### Calculated bulk modulus, elastic constant C11 and Debye temperature for crystals that contain antimony

Below are bulk modulus, elastic constant C11 and Debye temperature for 11 crystals that contain antimony. All values come from LDA calculations run in GPAW.

| crystal | structure | bulk modulus (GPa) | C11 (GPa) | elastic Debye temperature (K) |
|---|---|---|---|---|
| AlGaIn2Sb4 | P-42m | 51.4 | 76.0 | 232.0 |
| AlIn2SbAs2 | P3m1 | 58.6 | 97.2 | 249.3 |
| In4SbP3 | I-42m | 64.2 | 91.4 | 269.0 |
| Al3SbAs2 | P3m1 | 67.8 | 122.7 | 345.3 |
| Al4SbAs2P | P-42m | 73.1 | 108.6 | 379.0 |
| Al3SbP2 | P3m1 | 75.4 | 135.4 | 411.1 |
| LuPdSb | half-Heusler | 113.6 | 173.5 | 270.4 |
| ScPdSb | half-Heusler | 120.4 | 176.7 | 328.0 |
| ScNiSb | half-Heusler | 125.2 | 236.3 | 421.9 |
| ScPtSb | half-Heusler | 133.2 | 199.2 | 303.2 |
| TiRhSb | half-Heusler | 166.6 | 239.6 | 346.2 |

- Bulk modulus and elastic constant C11 mostly change together, with higher bulk moduli going along with higher elastic constants C11.
- Compare In4SbP3 and AlIn2SbAs2. With 64.2 GPa, the bulk modulus of In4SbP3 is higher than the 58.6 GPa of AlIn2SbAs2, yet its elastic constant C11, 91.4 GPa, is lower than 97.2 GPa.
- Splitting the table by whether the crystals contain indium gives a mean elastic constant C11 of 88.2 GPa for those 3 and 174.0 GPa for the others.
- The elastic constant C11 ranges from 76.0 GPa for AlGaIn2Sb4 to 239.6 GPa for TiRhSb.

These results do not establish that all of the crystals can be synthesized, and some exist only as calculated structures.